Mean nearest-neighbour distance, density of states near the Fermi level and formation energy in a set of crystals that contain hafnium

This table collects PBEsol results for the mean nearest-neighbour distance, density of states near the Fermi level and formation energy of 9 crystals that contain hafnium. I performed the calculations with Quantum ESPRESSO. I list the mean atomic mass for reference. It follows from the chemical formula rather than from the calculations.

| crystal | structure | mean nearest-neighbour distance (Å) | mean atomic mass (u) | DOS within 0.2 eV of the Fermi level (states/eV per atom) | formation energy (eV/atom) |
|---|---|---|---|---|---|
| HfRhSiP | P4/nmm | 2.54 | 85.1 | 0.40 | -0.857 |
| BaSrHfNbO6 | F-43m | 2.20 | 59.2 | 0.22 | -3.173 |
| HfW2Si3Ge3 | I4mm | 2.65 | 94.3 | 0.24 | -0.282 |
| HfNb3 | P-6m2 | 2.90 | 114.3 | 1.35 | 0.296 |
| HfTa2O6 | I4/mmm | 2.15 | 70.7 | 0.96 | -2.789 |
| HfTaVN3 | P3m1 | 2.14 | 75.4 | 0.56 | -1.385 |
| SrHfB2C2 | P-3m1 | 2.02 | 52.0 | 0.16 | -0.233 |
| HfMoC2 | P4/mmm | 2.22 | 74.6 | 0.40 | -0.452 |
| Zr2HfC2N | P3m1 | 2.28 | 66.5 | 0.17 | -1.338 |

I observe a tendency for the mean atomic mass to increase along with the mean nearest-neighbour distance, with some exceptions. An exception: Zr2HfC2N has a larger mean nearest-neighbour distance than HfTaVN3 (2.28 Å against 2.14 Å), yet its mean atomic mass of 66.5 u is lower than the 75.4 u of HfTaVN3. At the upper end of the mean nearest-neighbour distance values lies HfNb3 with 2.90 Å. At the lower end lies SrHfB2C2 with 2.02 Å.